### Crystals that contain gallium: calculated density and volume per atom

The table lists the density and volume per atom of 8 crystals that contain gallium, calculated with PBEsol in VASP.

```json
[
  {"crystal": "GaPtBi", "structure": "Pnma", "density (g/cm³)": 13.2, "volume per atom (Å³)": 19.81},
  {"crystal": "GaGe3", "structure": "Cu3Au type", "density (g/cm³)": 6.5, "volume per atom (Å³)": 18.47},
  {"crystal": "AlGa2P3", "structure": "Immm", "density (g/cm³)": 4.4, "volume per atom (Å³)": 16.36},
  {"crystal": "GaO", "structure": "P4_2/mnm", "density (g/cm³)": 5.0, "volume per atom (Å³)": 14.21},
  {"crystal": "MgGaF5", "structure": "Immm", "density (g/cm³)": 3.6, "volume per atom (Å³)": 12.47},
  {"crystal": "GaAlN2", "structure": "Cc", "density (g/cm³)": 4.8, "volume per atom (Å³)": 10.90},
  {"crystal": "GaAlN2", "structure": "P1", "density (g/cm³)": 4.8, "volume per atom (Å³)": 10.90},
  {"crystal": "Al3GaO6", "structure": "Cm", "density (g/cm³)": 4.2, "volume per atom (Å³)": 9.65}
]
```

A larger volume per atom is, in most cases, accompanied by a higher density. AlGa2P3 departs from this trend. Its volume per atom is larger than that of GaAlN2 (Cc) (16.36 Å³ against 10.90 Å³), yet its density is lower (4.4 g/cm³ against 4.8 g/cm³).

Dividing the mean atomic mass by the volume per atom yields the density. Masses in u and volumes in Å³ give g/cm³ after multiplication by 1.6605. Of the crystals in the table, GaPtBi has the highest density (13.2 g/cm³) and MgGaF5 the lowest density (3.6 g/cm³).